The following table lists 19 films that contain cobalt together with their maximum atomic spin moment and density of states near the Fermi level, values that were obtained from r2SCAN calculations carried out in VASP 6.6.1. The crystal structures used in these calculations had previously been relaxed with PBE.

```
crystal,crystal structure,film,max. spin moment of an atom (μB),DOS within 0.2 eV of the Fermi level (states/eV per atom)
Co2Pd(11-20),CdI2 type,3.9 Å,2.122,0.95
Co3Ni2PtIr2(100),–,"10 Å, Pt at the surface",2.108,0.93
CoNiCu(010),Imm2,7.2 Å,2.036,0.76
Fe3Co2Pt(110),P4/mmm,3.9 Å,3.206,0.62
MnFe2Co(110),P4mm,8.0 Å,3.715,0.83
ZrTiCoSi2(100),I-4m2,7.6 Å,0.648,0.55
AlCoAg(11-20),P3m1,5.6 Å,1.799,0.41
Al2CoCuRu2(100),Cmmm,6.2 Å,1.918,0.77
Co2PtRuSi4(100),–,"9 Å, Pt at the surface",1.009,0.35
Co3Ni2RhIr2(100),–,"10 Å, Rh at the surface",2.067,0.99
CoSe2(001),Pa-3,11.7 Å,1.123,0.24
Co3Cu2(001),Immm,12.6 Å,1.890,0.80
CoNiCuSn(010),P2_1/m,4.3 Å,1.930,0.69
CaCo2As2(101),I4/mmm,3.7 Å,1.333,0.63
Co5Ru(001),P2/m,12.4 Å,1.990,0.84
CoMoSi(110),half-Heusler,3.9 Å,0.546,0.51
Al2CoPtRu2(110),P4mm,8.2 Å,1.840,0.58
Co2Ir(11-20),CdI2 type,5.3 Å,2.093,0.89
CoRuSi2(100),P2_1,9.2 Å,0.678,0.42
```

Of all the crystals listed, MnFe2Co(110) shows the largest maximum atomic spin moment (3.715 μB), while the smallest maximum atomic spin moment belongs to CoMoSi(110) (0.546 μB). In most cases, a crystal whose density of states near the Fermi level is higher than that of another also has the larger maximum atomic spin moment of the two, though some pairs depart from this pattern. The comparison between Co5Ru(001) and Fe3Co2Pt(110) does not fit this picture. The density of states near the Fermi level of Co5Ru(001) is 0.84 states/eV per atom, higher than the 0.62 states/eV per atom of Fe3Co2Pt(110), but the maximum atomic spin moment of Co5Ru(001) is smaller, at 1.990 μB compared with 3.206 μB. A close match in density of states near the Fermi level does not guarantee a similar maximum atomic spin moment: MnFe2Co(110) and Co5Ru(001), with 0.83 states/eV per atom and 0.84 states/eV per atom, have a maximum atomic spin moment of 3.715 μB and 1.990 μB respectively. For the 4 crystals that contain silicon, the maximum atomic spin moment averages 0.720 μB, whereas for the remaining crystals it averages 2.078 μB.